### Point defects in crystals that contain aluminium: calculated substitution energy and change in volume per atom

We calculate the substitution energy and change in volume per atom of 16 point defects in crystals that contain aluminium with PBE, using VASP 6.6.1, and collect the results in the table below.

| crystal | crystal structure | defect | substitution energy (eV) | change in volume (%) |
|---|---|---|---|---|
| AlGa3O6 | R3 | Ge-doped, cell of 40 atoms | 5.385 | 2.3 |
| TaAlO4 | I4_1md | Zn-doped, cell of 36 atoms | 5.658 | 2.0 |
| AlB2P3 | P3m1 | Pb-doped, cell of 24 atoms | 3.377 | 1.8 |
| AlCuRu | half-Heusler | Sn-doped, cell of 24 atoms | 0.594 | 1.8 |
| AlGa2InAs4 | R3m | Sb-doped, cell of 32 atoms | 0.490 | 1.6 |
| MgAl | R-3m | Sn-doped, cell of 32 atoms | −0.201 | 1.6 |
| Al7As6P | Imm2 | Ge-doped, cell of 28 atoms | 1.679 | 0.8 |
| AlCuPt2 | P4/mmm | Ge-doped, cell of 32 atoms | 1.630 | 0.4 |
| Al2SbAs | P-4m2 | Ge-doped, cell of 32 atoms | 1.390 | 0.2 |
| YAl3N4 | C2/m | Ga-doped, cell of 32 atoms | 2.178 | 0.2 |
| Al2Ir | P4/mmm | Sn-doped, cell of 24 atoms | 0.902 | 0.1 |
| Al6CoRh | P-6m2 | Zn-doped, cell of 32 atoms | 0.200 | 0.0 |
| TiAl3C3 | P6_3/mmc | N-doped, cell of 42 atoms | −1.330 | −0.1 |
| AlIn3BiSb3 | R3m | Zn-doped, cell of 32 atoms | 0.260 | −0.5 |
| TiAl | P-3m1 | V-doped, cell of 36 atoms | 0.493 | −0.7 |
| AlAs | zinc blende | P-doped, cell of 32 atoms | −0.241 | −0.8 |

The change in volume per atom is largest for Ge-doped AlGa3O6, at 2.3 %, and smallest for P-doped AlAs, at −0.8 %. You can see a tendency for the substitution energy to be higher where the change in volume per atom is larger. Compare Sn-doped MgAl and Sn-doped Al2Ir: the change in volume per atom is 1.6 % for Sn-doped MgAl and 0.1 % for Sn-doped Al2Ir, while the substitution energy is −0.201 eV and 0.902 eV. So Sn-doped MgAl has the larger change in volume per atom but a lower substitution energy. The trend also fails for Sn-doped AlCuRu and Ga-doped YAl3N4. Here Sn-doped AlCuRu reaches a larger change in volume per atom than Ga-doped YAl3N4 does (1.8 % and 0.2 %), while the substitution energy of Sn-doped AlCuRu is lower than that of Ga-doped YAl3N4 (0.594 eV and 2.178 eV).